Calculated Debye temperature, Young's modulus and mean nearest-neighbour distance for crystals of three elements

Using UPET with PET-MAD-S 1.6, we computed the Debye temperature, Young's modulus and mean nearest-neighbour distance of 10 crystals of three elements. The table gives the values.

```json
[
  {"crystal": "Ga4Sb3As", "structure": "P-43m", "elastic Debye temperature (K)": 264.82, "Young's modulus (GPa)": 79.1, "mean nearest-neighbour distance (Å)": 2.56},
  {"crystal": "LuSc2F9", "structure": "Cmmm", "elastic Debye temperature (K)": 423.44, "Young's modulus (GPa)": 99.0, "mean nearest-neighbour distance (Å)": 2.02},
  {"crystal": "Rb3NaH4", "structure": "C2", "elastic Debye temperature (K)": 226.36, "Young's modulus (GPa)": 23.6, "mean nearest-neighbour distance (Å)": 2.72},
  {"crystal": "In3SbAs2", "structure": "P2/m", "elastic Debye temperature (K)": 237.65, "Young's modulus (GPa)": 77.0, "mean nearest-neighbour distance (Å)": 2.87},
  {"crystal": "Mg2AgAu", "structure": "P4/mmm", "elastic Debye temperature (K)": 246.12, "Young's modulus (GPa)": 81.3, "mean nearest-neighbour distance (Å)": 2.84},
  {"crystal": "Ta3NbN5", "structure": "Cm", "elastic Debye temperature (K)": 491.80, "Young's modulus (GPa)": 329.4, "mean nearest-neighbour distance (Å)": 2.10},
  {"crystal": "SnPb3Se4", "structure": "Pm-3m", "elastic Debye temperature (K)": 187.77, "Young's modulus (GPa)": 58.9, "mean nearest-neighbour distance (Å)": 3.08},
  {"crystal": "Sc4InN5", "structure": "C2/m", "elastic Debye temperature (K)": 751.73, "Young's modulus (GPa)": 337.1, "mean nearest-neighbour distance (Å)": 2.23},
  {"crystal": "Al3GaF12", "structure": "Im-3m", "elastic Debye temperature (K)": 689.11, "Young's modulus (GPa)": 187.1, "mean nearest-neighbour distance (Å)": 1.80},
  {"crystal": "ZnSiBi2", "structure": "P3m1", "elastic Debye temperature (K)": 175.66, "Young's modulus (GPa)": 49.1, "mean nearest-neighbour distance (Å)": 2.69}
]
```

Sc4InN5 came out with the highest Young's modulus, 337.1 GPa, while Rb3NaH4 had the lowest Young's modulus, 23.6 GPa. On the whole, the Debye temperature tended to be higher where the Young's modulus was higher. Mg2AgAu and Ga4Sb3As went against the tendency. The Young's modulus was higher for Mg2AgAu (81.3 GPa) than for Ga4Sb3As (79.1 GPa), while the Debye temperature of Mg2AgAu (246.12 K) was lower than that of Ga4Sb3As (264.82 K).